### Crystals of space group P3m1: minimum direct gaps

The table covers 12 crystals of space group P3m1. Its columns give the minimum direct gaps, computed with LDA in FLEUR. The geometries come from an earlier relaxation with rev-vdW-DF2. Unlike the other values, the mean atomic mass is simply worked out from the formula.

| crystal | mean atomic mass (u) | minimum direct gap (eV) |
|---|---|---|
| Ca3SnI8 | 105 | 2.11 |
| CdPb2Br6 | 112 | 2.07 |
| SnPb2I6 | 144 | 1.83 |
| ZnPbSe2 | 108 | 1.23 |
| WMoTeS3 | 84 | 1.17 |
| WMoTe2Se2 | 115 | 1.13 |
| HfSn2SeS5 | 73 | 1.04 |
| LaGe2SbTe5 | 116 | 0.67 |
| Mo4Te7Se | 113 | 0.65 |
| Sn3Se5S | 87 | 0.65 |
| WMoTe3S | 116 | 0.44 |
| ZrPbCO | 82 | 0.40 |

Of all the crystals here, Ca3SnI8 has the largest minimum direct gap: 2.11 eV. At the other end sits ZrPbCO, with 0.40 eV. Knowing the mean atomic mass of a crystal here does not help to guess its minimum direct gap.

Bear in mind that some of these crystals exist only on paper. Calculations of this kind cannot show which ones can be made.